For this report I calculated the work function, density of states near the Fermi level and mean nearest-neighbour distance of 10 films with (010) faces that contain molybdenum with LDA, using SIESTA, and the results are collected in the table.

| crystal | crystal structure | film | work function (eV) | DOS within 0.2 eV of the Fermi level (states/eV per atom) | mean nearest-neighbour distance (Å) |
|---|---|---|---|---|---|
| Ta2Cr3Mo5(010) | – | 11 Å, Ta at the surface | 4.79 | 0.85 | 2.5676 |
| Fe2Co3Mo(010) | – | 12 Å, Mo at the surface | 4.57 | 1.37 | 2.3877 |
| V2Cr3Mo5(010) | – | 11 Å, V at the surface | 4.51 | 0.86 | 2.5402 |
| CrMo(010) | – | 11 Å, Cr at the surface | 4.48 | 0.94 | 2.4975 |
| TaWMo2(010) | – | 9 Å, W at the surface | 4.47 | 0.73 | 2.6604 |
| Ti2Cr3Mo5(010) | – | 11 Å, Ti at the surface | 4.47 | 0.86 | 2.5652 |
| TaMo(010) | – | 9 Å, Ta at the surface | 4.42 | 0.89 | 2.6990 |
| TaNbMo2(010) | – | 9 Å, Nb at the surface | 4.31 | 0.89 | 2.7000 |
| TiNbMo2(010) | Imm2 | 8.8 Å | 4.27 | 1.08 | 2.6088 |
| TiTaMo2(010) | – | 9 Å, Ti at the surface | 4.11 | 1.20 | 2.6528 |

I found the largest work function for Ta2Cr3Mo5(010), at 4.79 eV, while the smallest belongs to TiTaMo2(010), at 4.11 eV. There is a rough trend in the table. The crystals with a larger mean nearest-neighbour distance usually have a smaller work function. An example that breaks the pattern is Ta2Cr3Mo5(010) compared with CrMo(010). Its mean nearest-neighbour distance (2.5676 Å) is larger than that of CrMo(010) (2.4975 Å), and still its work function (4.79 eV) is larger than the 4.48 eV of CrMo(010). The comparison of TaWMo2(010) with TiNbMo2(010) breaks the tendency too: TaWMo2(010) has a larger mean nearest-neighbour distance, 2.6604 Å rather than 2.6088 Å, but a work function that is larger, 4.47 eV rather than 4.27 eV. The 3 crystals that contain titanium have a mean work function of 4.28 eV, while the others have a mean of 4.51 eV.